Each of the 11 crystals of space group P-1 below appears with its formation energy and Poisson's ratio, computed with PET-MAD-S 1.6 in UPET.

\begin{tabular}{lrr}
\hline
crystal & formation energy (eV/atom) & Poisson's ratio \\
\hline
Sn2Sb2Te5 & -0.18 & 0.199 \\
TaNbW2Si8 & -0.36 & 0.154 \\
Zr3HfSi8 & -0.64 & 0.200 \\
TiWMoSnS8 & -0.82 & 0.227 \\
Hf2NbVN4 & -1.57 & 0.272 \\
AlAuPt2F12 & -1.95 & 0.306 \\
AlAgPt2F12 & -2.06 & 0.241 \\
AlCuPt2F12 & -2.09 & 0.229 \\
AgGeF6 & -2.12 & 0.258 \\
KTlAs2F12 & -2.51 & 0.285 \\
RbKAs2F12 & -2.67 & 0.265 \\
\hline
\end{tabular}

Across the table, Poisson's ratio and formation energy tend to move in opposite directions: where the Poisson's ratio is higher, the formation energy is mostly lower. One case against the tendency: Hf2NbVN4, with a higher Poisson's ratio than AlCuPt2F12 (0.272 against 0.229), has a formation energy of −1.57 eV/atom, which is higher than the −2.09 eV/atom of AlCuPt2F12. The formation energy rises steadily along AlCuPt2F12 −2.09 eV/atom, AlAgPt2F12 −2.06 eV/atom, AlAuPt2F12 −1.95 eV/atom, where a single element is replaced by the next one down its group. TiWMoSnS8 and AlCuPt2F12 have nearly the same Poisson's ratio (0.227 and 0.229) but clearly different values of formation energy (−0.82 eV/atom and −2.09 eV/atom). The formation energy ranges from −2.67 eV/atom for RbKAs2F12 to −0.18 eV/atom for Sn2Sb2Te5.